Each row of the table corresponds to one of 17 crystals that contain cobalt and gives its minimum optical phonon frequency, product of resistivity and mean free path and Fermi velocity. The values were calculated with PBEsol using VASP.

```
crystal             min. optical phonon at Γ (cm⁻¹)  resistivity × mean free path (×10⁻¹⁶ Ω m²)  mean Fermi velocity (×10⁵ m/s)
Ta2CoNi (Pmmm)                                67.81                                         6.1                           3.972
Co2CuAg (P-6m2)                               69.50                                         7.1                           3.087
CoAu3 (Cu3Au type)                            84.25                                         8.4                           2.032
CoRh (P3m1)                                  102.13                                         6.2                           3.027
CoCuAuSn (P3m1)                              103.35                                        13.0                           3.448
In2CoCu (Heusler)                            108.13                                         8.8                           5.468
CoCuPdSn (P3m1)                              116.53                                        37.5                           1.636
Co3Ag (Pmmm)                                 123.57                                         7.1                           2.696
CoNiMo2 (Pmmm)                               124.98                                         8.3                           3.600
CoCu (Pmmn)                                  136.05                                         7.0                           3.090
Co2NiPt (P4mm)                               144.65                                         9.1                           2.200
Co3Cu (P4/mmm)                               146.77                                         6.2                           2.827
Co2RuMo (P4/mmm)                             147.40                                         8.6                           3.248
Al3Co (Cu3Au type)                           149.54                                        11.3                           5.515
MnFe2Co (P3m1)                               155.34                                         4.6                           2.779
TiAlCo (I4mm)                                192.41                                        12.3                           2.336
Fe2CoRh (Heusler)                            197.92                                         8.3                           2.904
```

The minimum optical phonon frequency ranges from 67.81 cm⁻¹ for Ta2CoNi up to 197.92 cm⁻¹ for Fe2CoRh. No clear trend connects the product of resistivity and mean free path with the minimum optical phonon frequency here. The product of resistivity and mean free path hardly separates Co2CuAg (7.1 ×10⁻¹⁶ Ω m²) from CoCu (7.0 ×10⁻¹⁶ Ω m²), while the minimum optical phonon frequency does: 69.50 cm⁻¹ against 136.05 cm⁻¹.